## Calculated mean nearest-neighbour distance, density and band gap of crystals that contain aluminium

The following values of mean nearest-neighbour distance, density and band gap were calculated for 14 crystals that contain aluminium with HSE06, using VASP. The mean atomic mass is not a calculated result but follows from the formula.

```
crystal             mean nearest-neighbour distance (Å)  mean atomic mass (u)  density (g/cm³)  band gap (eV)
AlCd2AuTe4 (I-42m)                                2.704                 119.9             6.11            1.3
AlPt (CsCl type)                                  2.654                 111.0            12.81            0.0
NaAlCd2Te4 (I-42m)                                2.729                  98.1             4.68            2.0
Al2CuAgTe4 (P1)                                   2.600                  92.0             5.20            0.8
Nb6AlSn (Pm-3)                                    2.602                  87.9             8.23            0.0
Al3InSb4 (Pmm2)                                   2.688                  85.4             4.62            1.5
TaAl3 (I4/mmm)                                    2.708                  65.5             6.96            0.0
AlInP2 (I-42d)                                    2.416                  50.9             3.70            2.4
AlGa2InP4 (Amm2)                                  2.386                  50.6             3.88            1.9
Al4GaAs3P2 (I-4m2)                                2.414                  46.4             3.53            2.2
Al2Cu (I4/mcm)                                    2.524                  39.2             4.41            0.0
Al2Cu (I4/mmm)                                    2.646                  39.2             4.46            0.0
Al4SeCN2 (I-42m)                                  1.994                  28.4             3.60            1.3
Al2GaN3 (Imm2)                                    1.895                  27.6             4.29            4.5
```

At 12.81 g/cm³, the density of AlPt is the highest in the set. That of Al4GaAs3P2, 3.53 g/cm³, is the lowest. Crystals with a higher density tend to have a higher mean atomic mass. The tendency does not hold for Al2GaN3 and Al4GaAs3P2. Although Al2GaN3 has the higher density, 4.29 g/cm³ compared with 3.53 g/cm³, its mean atomic mass of 27.6 u is lower than the 46.4 u of Al4GaAs3P2. Al4GaAs3P2 is the less dense of the two, although its atoms are heavier than those of Al2GaN3. The reason is the volume per atom, which is 21.8 Å³ for Al4GaAs3P2 against 10.7 Å³ for Al2GaN3. Crystals that contain phosphorus, 3 in number, average a density of 3.70 g/cm³. The rest average 5.94 g/cm³.